Effective hole mass, mean nearest-neighbour distance and density for crystals that contain scandium

The table below covers 12 crystals that contain scandium. For each one it gives the effective hole mass, mean nearest-neighbour distance and density as I computed them with r2SCAN in GPAW.

| crystal | structure | hole mass (mₑ) | mean nearest-neighbour distance (Å) | density (g/cm³) |
|---|---|---|---|---|
| ScAlN2 | P4/mmm | 0.327 | 2.16 | 4.13 |
| ScNiAs | half-Heusler | 0.274 | 2.51 | 6.09 |
| ScAlO3 | R3m | 1.067 | 1.86 | 3.91 |
| ScAlN2 | P-4m2 | 1.901 | 1.97 | 3.35 |
| Sc3C2I | P-3m1 | 0.396 | 2.44 | 4.63 |
| ScTaO4 | Cmmm | 2.072 | 2.00 | 6.75 |
| ScTaSn2O6 | Fm-3m | 0.408 | 2.16 | 6.99 |
| ScInN2 | P3m1 | 0.428 | 2.12 | 5.22 |
| LaScAl2O6 | P-3m1 | 1.715 | 1.93 | 4.66 |
| YScAlN3 | P3m1 | 0.441 | 2.22 | 4.92 |
| Ca2ScNbO6 | P4/mmm | 1.382 | 2.10 | 4.07 |
| YScO3 | P3m1 | 0.951 | 2.16 | 4.92 |

Crystals with a larger effective hole mass mostly have a smaller mean nearest-neighbour distance, though not in every case. It doesn't hold for every pair. For ScTaO4 I get an effective hole mass of 2.072 mₑ and a mean nearest-neighbour distance of 2.00 Å, for ScAlO3 an effective hole mass of 1.067 mₑ and a mean nearest-neighbour distance of 1.86 Å, so ScTaO4 has the larger effective hole mass but its mean nearest-neighbour distance is larger.

These results don't settle whether each crystal can be made, and some of them are purely hypothetical.